Values of Poisson's ratio and heat capacity at 300 K for crystals that contain aluminium

The table lists Poisson's ratio and heat capacity at 300 K for 8 crystals that contain aluminium. All values were calculated with PBEsol in Quantum ESPRESSO.

| crystal | Poisson's ratio | isobaric heat capacity at 300 K (J/(K·mol of atoms)) |
|---|---|---|
| ScAlAg2 (Heusler) | 0.36 | 24.6 |
| Al2CuRh (Heusler) | 0.36 | 23.6 |
| AlCu (WC type) | 0.31 | 23.6 |
| Al2CoCu (Heusler) | 0.31 | 23.2 |
| AlNi (CsCl type) | 0.30 | 23.0 |
| AlCo (CsCl type) | 0.25 | 21.9 |
| Al2O3 (R-3c) | 0.24 | 16.2 |
| AlH3 (R-3c) | 0.06 | 10.1 |

Of these crystals, 3 contain copper. Their mean Poisson's ratio is 0.33, against 0.24 for the others. In general, the higher the heat capacity at 300 K, the higher the Poisson's ratio.